## Crystals of space group R3m: mean nearest-neighbour distance and density of states near the Fermi level

The table covers 13 crystals of space group R3m. Their mean nearest-neighbour distance and density of states near the Fermi level were obtained from calculations with LDA in VASP.

| crystal | mean nearest-neighbour distance (Å) | DOS within 0.2 eV of the Fermi level (states/eV per atom) |
|---|---|---|
| CdSnN2 | 2.07 | 0.2 |
| WMoN | 2.13 | 0.5 |
| AlGa4Bi3P2 | 2.49 | 0.1 |
| SiGeSn2 | 2.56 | 0.2 |
| GaAgSO | 2.28 | 0.1 |
| InBSb2 | 2.41 | 0.2 |
| Ga2SbP | 2.41 | 0.0 |
| Co3Ag3Sn2 | 2.53 | 0.9 |
| In2B2As3P | 2.20 | 0.2 |
| Cu3AsSe3S | 2.28 | 0.4 |
| Si3C | 2.01 | 0.2 |
| Hf2Nb2C3N | 2.23 | 0.3 |
| Ag4HgRh2Si | 2.56 | 0.5 |

In this set, knowing the density of states near the Fermi level gives no useful indication of the mean nearest-neighbour distance.